## Table of band gap and mean nearest-neighbour distance for crystals that contain oxygen

For 14 crystals that contain oxygen I computed band gap and mean nearest-neighbour distance at the PBE level in VASP. The table gives the values. The mean atomic mass is given by the formula and was not part of the calculations.

| crystal | mean atomic mass (u) | band gap (eV) | mean nearest-neighbour distance (Å) |
|---|---|---|---|
| BC2O (P222_1) | 12.71 | 0.000 | 1.444 |
| MgCu2O4 (R3m) | 30.77 | 0.000 | 1.952 |
| ZrTiO4 (I4_1/a) | 33.85 | 3.136 | 1.908 |
| SiO2 (Imma) | 20.03 | 5.381 | 1.617 |
| LiSbO3 (R-3) | 35.34 | 2.824 | 2.020 |
| GeSnCO (P3m1) | 54.84 | 0.000 | 2.145 |
| Ca4Al6SO12 (I-43m) | 23.75 | 3.727 | 1.904 |
| SrZrAl2O6 (Imm2) | 32.88 | 3.535 | 1.974 |
| MgAg6O4 (P6_3mc) | 66.87 | 0.000 | 2.187 |
| Zr2HfNbO8 (I-4) | 48.49 | 0.000 | 2.032 |
| W3TeO12 (Pmmm) | 54.44 | 1.226 | 1.912 |
| Ba3Sr3Pb2O2 (P-4m2) | 112.12 | 0.000 | 2.886 |
| KLiH2O2 (Amm2) | 13.34 | 3.080 | 1.368 |
| HfPbO3 (Cmcm) | 86.74 | 2.228 | 2.196 |

- Of all the crystals, Ba3Sr3Pb2O2 has the largest mean nearest-neighbour distance, at 2.886 Å, and KLiH2O2 has the smallest, at 1.368 Å.
- In most cases I see a higher mean atomic mass go along with a larger mean nearest-neighbour distance.
- MgCu2O4 and ZrTiO4 are an exception. MgCu2O4 has the larger mean nearest-neighbour distance (1.952 Å against 1.908 Å). Yet its mean atomic mass is lower, at 30.77 u against 33.85 u.